Calculated maximum atomic spin moments of crystals of space group C2/m

We calculated the maximum atomic spin moments of 6 crystals of space group C2/m with PBE, using GPAW 26.7.0, and collect the results here. Before these calculations, all structures had been relaxed with rVV10. The column with the mean atomic mass needs no calculation, since it follows from the formula.

| crystal | mean atomic mass (u) | max. spin moment of an atom (μB) |
|---|---|---|
| MgMnBr2Cl2 | 52 | 4.33 |
| MnZnBr2Cl2 | 59 | 4.32 |
| MnNiBr2Cl2 | 57 | 4.32 |
| MnCoBr2Cl2 | 57 | 4.32 |
| MnI2 | 103 | 4.25 |
| NiI2 | 104 | 1.27 |

In this table, MgMnBr2Cl2 has the largest maximum atomic spin moment, at 4.33 μB, and NiI2 the smallest, at 1.27 μB. The maximum atomic spin moment and the mean atomic mass tend to move in opposite directions, so a larger maximum atomic spin moment usually comes with a lower mean atomic mass. The crystals MnZnBr2Cl2 and MnI2 have nearly the same maximum atomic spin moment, 4.32 μB and 4.25 μB, but clearly different values of mean atomic mass, 59 u and 103 u.